The following table gives calculated values for the formation energies of 19 crystals of space group P-43m that contain silicon. The calculations were carried out in VASP with PBE. The mean atomic mass given in the table is not a result of the calculations. It follows directly from the chemical formula.

| crystal | formation energy (eV/atom) | mean atomic mass (u) |
|---|---|---|
| V3MnFe4Co4Si4 | -0.47 | 48.70 |
| Si5C3 | 0.16 | 22.06 |
| Si4GeC3 | 0.21 | 27.63 |
| V4Ni4Si3Pb | -0.15 | 60.83 |
| V4GaNi4Si3 | -0.30 | 49.38 |
| Ti4NiPt3Si4 | -0.89 | 78.98 |
| Mn4Al4CoNi3Si4 | -0.42 | 42.19 |
| Ti3SiGe4 | 0.43 | 57.78 |
| Mn4Al4Co3NiSi4 | -0.44 | 42.22 |
| GaCuSi | 0.09 | 53.78 |
| Co4Cu5Si3 | 0.16 | 53.14 |
| Si5Ge3 | 0.02 | 44.79 |
| Co4Cu7Si | 0.51 | 59.05 |
| Si4Ge3C | 0.22 | 42.78 |
| Ti4Ni3PtSi4 | -0.79 | 56.25 |
| VMn3Fe4Co4Si4 | -0.43 | 49.20 |
| V3Co4MoSi4 | -0.48 | 49.74 |
| MoSi3C4 | 0.19 | 28.53 |
| Mo3SiC4 | 0.42 | 45.50 |

The formation energy does not follow the mean atomic mass in any clear way here.